Computed minimum direct gaps across crystals of space group P3m1 that contain selenium

Here we look at 8 crystals of space group P3m1 that contain selenium. Their minimum direct gaps were calculated in GPAW with r2SCAN, and the table below shows the results. All calculations start from structures that were relaxed with PBE in a previous step. Unlike the other columns, the mean atomic mass was not calculated but simply follows from the formula of each crystal.

```json
[
  {"crystal": "MgCd2Te2Se", "minimum direct gap (eV)": 0.934, "mean atomic mass (u)": 97.2},
  {"crystal": "Cd3Se2S", "minimum direct gap (eV)": 0.990, "mean atomic mass (u)": 87.9},
  {"crystal": "LaAgSeO", "minimum direct gap (eV)": 0.270, "mean atomic mass (u)": 85.4},
  {"crystal": "Cd3SeS2", "minimum direct gap (eV)": 1.079, "mean atomic mass (u)": 80.1},
  {"crystal": "ZnSnSeS", "minimum direct gap (eV)": 1.436, "mean atomic mass (u)": 73.8},
  {"crystal": "MgCdSe2", "minimum direct gap (eV)": 1.813, "mean atomic mass (u)": 73.7},
  {"crystal": "Zn3Cd5SeS7", "minimum direct gap (eV)": 1.101, "mean atomic mass (u)": 66.3},
  {"crystal": "Zn3Se2S", "minimum direct gap (eV)": 1.796, "mean atomic mass (u)": 64.4}
]
```

- Crystals with a higher mean atomic mass tend to have a smaller minimum direct gap.
- Not every pair follows the trend. Compare MgCd2Te2Se and LaAgSeO: the mean atomic mass is 97.2 u for MgCd2Te2Se and 85.4 u for LaAgSeO, while the minimum direct gap is 0.934 eV and 0.270 eV, so here the minimum direct gap is larger for the crystal whose mean atomic mass is higher.
- The minimum direct gap ranges from 0.270 eV for LaAgSeO up to 1.813 eV for MgCdSe2.
- Grouping the crystals gives the following means for the minimum direct gap: 1.444 eV for the 3 that contain zinc, and 1.017 eV for the remainder.